Crystals of space group P-4m2: bulk modulus and volume per atom

Here we look at 8 crystals of space group P-4m2. Their bulk modulus and volume per atom were calculated in SIESTA with LDA, and the table below shows the results.

```
crystal     bulk modulus (GPa)  volume per atom (Å³)
GaBP2                    122.1                 15.34
AlBP2                    117.7                 15.60
ZnCuS2                    91.6                 17.77
Na2MgZnAs2                44.7                 20.23
ZnSnAs2                   64.7                 24.89
GaInAs2                   65.0                 25.15
Al2BiAs                   57.4                 26.82
GaInSb2                   51.1                 30.89
```

As a rule, though not without exceptions, the crystals whose bulk modulus is higher are those whose volume per atom is smaller. Not every pair follows the trend. Compare GaInAs2 and Na2MgZnAs2: the bulk modulus is 65.0 GPa for GaInAs2 and 44.7 GPa for Na2MgZnAs2, while the volume per atom is 25.15 Å³ and 20.23 Å³, so here the volume per atom is larger for the crystal whose bulk modulus is higher. For the 4 crystals in the table that contain arsenic, the bulk modulus averages 58.0 GPa. The other crystals have a mean bulk modulus of 95.6 GPa. As for the bulk modulus, the two ends of the range are marked by GaBP2 with 122.1 GPa and by Na2MgZnAs2 with 44.7 GPa.

With LDA, volumes tend to come out slightly smaller than measured, so the resulting densities are slightly too high.